# Band gaps of crystals that contain gallium

For 10 crystals that contain gallium I have computed the band gaps with MS2, using GPAW. The results are collected in the table below. The geometries come from an earlier relaxation with PBE. The column of mean atomic masses stands apart from the others: its values follow from the composition alone.

```
crystal            mean atomic mass (u)  band gap (eV)
GaIn2As3 (P6_3mc)                    87           0.00
GaCo (CsCl type)                     64           0.00
BaGa2B2 (I4/mmm)                     60           0.00
NaAlGaAgO4 (P3m1)                    36           0.40
Sc2GaInN4 (Cmmm)                     41           0.43
GaAlSb2 (R3m)                        85           0.50
GaAlSb2 (Pmc2_1)                     85           0.73
AlGaIn6P8 (P1)                       65           1.19
Ga4AsP3 (Amm2)                       56           1.62
LuAl2GaO6 (R3)                       39           3.90
```

I have looked for a pattern linking mean atomic mass and band gap in these data and found none that is clear.